Density and mean nearest-neighbour distance for a set of crystals of four elements

Each row of the table below is one of 10 crystals of four elements. The columns give the density and mean nearest-neighbour distance, which we calculated with r2SCAN in VASP 6.6.1.

\begin{tabular}{lrrr}
\hline
crystal & structure & density (g/cm³) & mean nearest-neighbour distance (Å) \\
\hline
TaAlNiRu & P4mm & 10.9 & 2.589 \\
Cu3AuPd2Sn6 & R3 & 9.2 & 2.639 \\
HfSiSn2O8 & Immm & 7.1 & 1.907 \\
Li2BiSbS4 & P4/mmm & 4.7 & 2.675 \\
YTaGa3Ag3 & P-4m2 & 9.1 & 2.840 \\
Sc4Zr2VTe2 & Amm2 & 5.5 & 2.867 \\
CdHgTeSe & P222\_1 & 6.7 & 2.719 \\
BaSn2PbO6 & P4/mmm & 8.1 & 2.219 \\
AlGaAsN & P3m1 & 4.7 & 2.059 \\
La2TiCoO6 & Fm-3m & 6.7 & 2.100 \\
\hline
\end{tabular}

We looked for a trend between the density and the mean nearest-neighbour distance and did not find one in this table.